### Crystals of space group P4mm: calculated band gaps

For 13 crystals of space group P4mm I computed the band gaps with LAK. The calculations were carried out in VASP, and the table summarizes the results. The crystal structures were relaxed beforehand with rev-vdW-DF2. I obtained the mean atomic mass from the chemical formula alone, not from the calculations.

```
crystal     mean atomic mass (u)  band gap (eV)
MgSnO2                     43.75           2.04
ZnGeO2                     42.50           1.90
MgGeO2                     32.23           1.86
MgSn3O4                    55.55           1.41
MgCdGe2O4                  43.25           0.84
Ge3Sn5O8                   58.71           0.74
LiGaO2                     27.17           0.60
ScInPI                     79.41           0.18
SnPb4Te4Se                153.69           0.00
Zn4SnTe4Se                 96.96           0.00
Ge4SnTe4Se                 99.86           0.00
ScInPCl                    56.55           0.00
Mn2GePbO6                  48.57           0.00
```

I find a clear difference in band gap between ZnGeO2 and MgCdGe2O4, 1.90 eV against 0.84 eV, even though their mean atomic masses are close at 42.50 u and 43.25 u. On the whole, the band gap falls as the mean atomic mass rises: where the mean atomic mass is higher, the band gap is mostly smaller.

This does not hold for MgSnO2 and LiGaO2. Although MgSnO2 has the higher mean atomic mass (43.75 u against 27.17 u), its band gap (2.04 eV) is larger than that of LiGaO2 (0.60 eV). I find a mean band gap of 1.54 eV for the 4 crystals that contain magnesium, and of 0.38 eV for the rest.